We calculated elastic constant C11 and transverse speed of sound for 12 crystals that contain tantalum with PET-MAD-S 1.6, using UPET, and put the results in the table below.

```
crystal    structure  C11 (GPa)  transverse speed of sound (km/s)
TaV2N3           R32     609.88                              5.05
Ta4NbN5        P-6m2     547.56                              4.02
TaNbB2        P4/mmm     428.09                              3.82
TaSiC2           R3m     370.76                              3.68
Ta2NbW2C5       R-3m     460.83                              3.25
TaNbCN        P4/mmm     384.92                              3.22
HfTiTaN3        P3m1     379.13                              3.20
Ta4Al3        P6/mmm     338.49                              3.13
TaNbRuC        P-6m2     387.60                              2.61
Ta7Ir           Pm-3     299.72                              2.11
TaNbRu2       P4/mmm     317.99                              2.00
TaNb2W       Heusler     191.15                              1.80
```

Of all the crystals listed, TaV2N3 comes out with the highest transverse speed of sound, 5.05 km/s, while TaNb2W has the lowest, 1.80 km/s. Roughly speaking, crystals with a higher transverse speed of sound tend to have a higher elastic constant C11 too. TaSiC2 and TaNbRuC don't follow the trend. The transverse speed of sound of TaSiC2 is 3.68 km/s, that of TaNbRuC 2.61 km/s, yet TaSiC2 has the lower elastic constant C11: 370.76 GPa against 387.60 GPa. Of the crystals listed, 4 contain nitrogen. Their transverse speed of sound averages 3.87 km/s, against 2.80 km/s for the remaining ones.